**Films that contain scandium: ionisation energy, surface energy, electron affinity and band gap**

Below are ionisation energy, surface energy, electron affinity and band gap of 13 films that contain scandium. All values were calculated with PBE in GPAW 26.7.0.

\begin{tabular}{lrrrrrr}
\hline
crystal & crystal structure & film & ionisation energy (eV) & surface energy (J/m²) & electron affinity (eV) & band gap (eV) \\
\hline
Y2ScInN4(100) & I-4m2 & 4.8 Å & 3.441 & 0.8 & 2.4 & 1.02 \\
Sc5InN6(100) & C2/m & 6.8 Å & 3.757 & 1.2 & 2.9 & 0.85 \\
Sc4InN5(001) & I4/m & 4.5 Å & 3.907 & 1.0 & 2.4 & 1.50 \\
Sc2AlIn2N5(010) & Imm2 & 9.2 Å & 4.180 & 0.8 & 3.2 & 0.99 \\
ScAlN2(11-20) & P3m1 & 5.0 Å & 4.244 & 1.6 & 2.6 & 1.69 \\
ScAlAs2(11-20) & R-3m & 7.6 Å & 4.280 & 0.8 & 4.1 & 0.15 \\
Rb2KScH6(110) & Fm-3m & 6.5 Å & 4.414 & 0.2 & 1.4 & 3.02 \\
ScAl2P3(11-20) & P-6m2 & 3.6 Å & 5.152 & 0.6 & 4.6 & 0.52 \\
ScAgS2(11-20) & R3m & 7.5 Å & 5.789 & 0.4 & 4.0 & 1.79 \\
Cs2KScCl6(110) & Fm-3m & 7.8 Å & 6.455 & 0.2 & 2.4 & 4.06 \\
Na3ScCl6(010) & P2\_1/c & 3.6 Å & 6.717 & 0.3 & 4.4 & 2.27 \\
ScPO4(110) & I4\_1/amd & 4.7 Å & 7.820 & 0.7 & 3.8 & 4.04 \\
ScAsO4(110) & I4\_1/amd & 9.7 Å & 7.857 & 0.7 & 4.6 & 3.21 \\
\hline
\end{tabular}

The highest ionisation energy belongs to ScAsO4(110) (7.857 eV), the lowest to Y2ScInN4(100) (3.441 eV). Where the ionisation energy is higher, the band gap is usually larger too. Compare ScAlAs2(11-20) and Y2ScInN4(100): the ionisation energy is higher for ScAlAs2(11-20) (4.280 eV, against 3.441 eV), but the band gap is smaller (0.15 eV, against 1.02 eV).